The table below gives minimum optical phonon frequency and mean nearest-neighbour distance for 8 crystals that contain selenium, calculated with PBEsol using VASP. The column with the mean atomic mass was not calculated. It is simply worked out from the chemical formula.

| crystal | structure | mean atomic mass (u) | min. optical phonon at Γ (cm⁻¹) | mean nearest-neighbour distance (Å) |
|---|---|---|---|---|
| Mg5ZnSe6 | P4/mmm | 55 | -43.46 | 2.69 |
| KSe3Cl | R3m | 62 | -27.03 | 2.63 |
| VTl3Se4 | I-43m | 122 | 30.96 | 2.60 |
| ZnPbSe2 | P-4m2 | 108 | 36.35 | 2.59 |
| In2Se3 | I4_1md | 93 | 31.72 | 2.56 |
| HgSe | P3_221 | 140 | 25.20 | 2.55 |
| Zn2CdSeS2 | P3m1 | 64 | 42.45 | 2.36 |
| ZnCu2SiSe4 | I-42m | 67 | 60.49 | 2.35 |

The minimum optical phonon frequency and the mean nearest-neighbour distance mostly move in opposite directions: a higher minimum optical phonon frequency usually comes with a smaller mean nearest-neighbour distance. Compare ZnPbSe2 with HgSe. Although ZnPbSe2 has the higher minimum optical phonon frequency (36.35 cm⁻¹, against 25.20 cm⁻¹), its mean nearest-neighbour distance of 2.59 Å is larger than the 2.55 Å of HgSe. ZnCu2SiSe4 has the highest minimum optical phonon frequency in the table, at 60.49 cm⁻¹. The lowest minimum optical phonon frequency belongs to Mg5ZnSe6, at -43.46 cm⁻¹.

Imaginary phonon frequencies are written as negative numbers in this table. Their presence means that the structure, in this form, is not stable.